Results on band gap, volume per atom and density for crystals that contain phosphorus

For 11 crystals that contain phosphorus, band gap, volume per atom and density were calculated with VASP at the SOGGA level, and the results are collected below. The mean atomic mass is not a calculated result but follows from the formula.

| crystal | band gap (eV) | volume per atom (Å³) | density (g/cm³) | mean atomic mass (u) |
|---|---|---|---|---|
| Ba2Ca2BiPS (I4mm) | 0.257 | 32.244 | 4.61 | 90 |
| CdGeAsP (I2_12_12_1) | 0.364 | 23.254 | 5.19 | 73 |
| CdGeP2 (I-42d) | 0.947 | 21.887 | 4.68 | 62 |
| Al3GaIn2P6 (P3m1) | 1.142 | 21.768 | 3.60 | 47 |
| Ga4As3P (P-43m) | 0.866 | 21.753 | 5.10 | 67 |
| In2AsP (P4/mmm) | 0.000 | 21.166 | 6.58 | 84 |
| InP (rock salt) | 0.000 | 20.019 | 6.05 | 73 |
| CuAgSi4P6 (Cm) | 0.000 | 18.200 | 3.57 | 39 |
| CuSi2P3 (Imm2) | 0.000 | 17.524 | 3.36 | 35 |
| BP (zinc blende) | 1.012 | 11.468 | 3.03 | 21 |
| Zn2PN3 (Cmc2_1) | 2.668 | 10.341 | 5.45 | 34 |

For volume per atom, the range runs from 10.341 Å³ for Zn2PN3 up to 32.244 Å³ for Ba2Ca2BiPS. With some exceptions, the crystals whose mean atomic mass is higher also show a larger volume per atom. The trend does not hold for In2AsP and CdGeP2. Although In2AsP has the higher mean atomic mass (84 u against 62 u), its volume per atom is smaller: 21.166 Å³ against 21.887 Å³.